**Volume per atom, transverse speed of sound and elastic constant C11 for a set of crystals of space group Fd-3m**

For each of 10 crystals of space group Fd-3m, the table shows the volume per atom, transverse speed of sound and elastic constant C11. These figures were computed with SevenNet-l3i5, using SevenNet.

| crystal | volume per atom (Å³) | transverse speed of sound (km/s) | C11 (GPa) |
|---|---|---|---|
| SnTe2 | 35.458 | 1.021 | 22.27 |
| SnSe2 | 28.465 | 1.566 | 41.42 |
| SnS2 | 24.400 | 2.206 | 53.17 |
| Sr2NF | 19.338 | 2.694 | 88.82 |
| La2Mn2O7 | 12.758 | 3.466 | 251.41 |
| Sc2Zr2O7 | 12.444 | 3.892 | 309.31 |
| Cd2Ru2O7 | 12.261 | 3.108 | 246.25 |
| Sc2Hf2O7 | 12.173 | 3.451 | 329.09 |
| Sc2Sn2O7 | 12.143 | 3.862 | 332.83 |
| Sc2Ti2O7 | 10.963 | 4.638 | 361.17 |

The elastic constant C11 ranges from 22.27 GPa for SnTe2 to 361.17 GPa for Sc2Ti2O7. In most pairs of crystals, the one with the larger volume per atom has the lower elastic constant C11.

Compare La2Mn2O7 with Cd2Ru2O7. With 12.758 Å³ against 12.261 Å³, La2Mn2O7 has the larger volume per atom. Its elastic constant C11, however, is higher, at 251.41 GPa against 246.25 GPa. In the series SnS2 53.17 GPa, SnSe2 41.42 GPa, SnTe2 22.27 GPa, only one element changes, moving down its group, and the elastic constant C11 decreases every time.